All values below come from PBEsol calculations in CP2K and give the lattice parameter c, band gap and lattice parameter b of 8 crystals of space group Immm that contain nitrogen.

| crystal | c (Å) | band gap (eV) | b (Å) |
|---|---|---|---|
| Sc2AlN3 | 9.1697 | 0.4 | 4.42 |
| HfTi2CN2 | 9.1789 | 0.0 | 4.39 |
| Sc2GaN3 | 9.2349 | 0.8 | 4.47 |
| Nb3CN2 | 9.4397 | 0.0 | 4.40 |
| Sc3SN2 | 10.0262 | 0.0 | 4.82 |
| Sc3S2N | 10.7953 | 0.0 | 4.97 |
| Y2TaN3O | 12.2184 | 0.2 | 3.96 |
| La2TaN3O | 12.8310 | 0.3 | 4.04 |

Sorted by band gap, the crystals show no clear pattern in lattice parameter b.